For 9 sheets that contain sulfur, effective electron mass and layer spacing were computed with PBE+D3(BJ), using GPAW 26.7.0, and are collected below.

```
crystal,form,electron mass (mₑ),layer spacing (Å)
ZnPS3,2 layers,0.244,6.394
GeSn3Se4S4,2 layers,0.358,5.896
GeSnS4,3 layers,0.232,5.438
SiPbCS,2 layers,0.244,7.886
As2S3,2 layers,1.376,4.826
MoS2,2 layers,0.697,6.024
PtS2,3 layers,0.382,4.727
GaInSeS,4 layers,0.170,8.053
GaInS2,3 layers,0.199,7.934
```

Crystals with a larger layer spacing tend to have a smaller effective electron mass, though not in every case. Not every pair follows the tendency. The layer spacing of MoS2 is larger than that of GeSnS4 (6.024 Å versus 5.438 Å), while its effective electron mass of 0.697 mₑ is larger than the 0.232 mₑ of GeSnS4. Range of effective electron mass: from 0.170 mₑ for GaInSeS up to 1.376 mₑ for As2S3.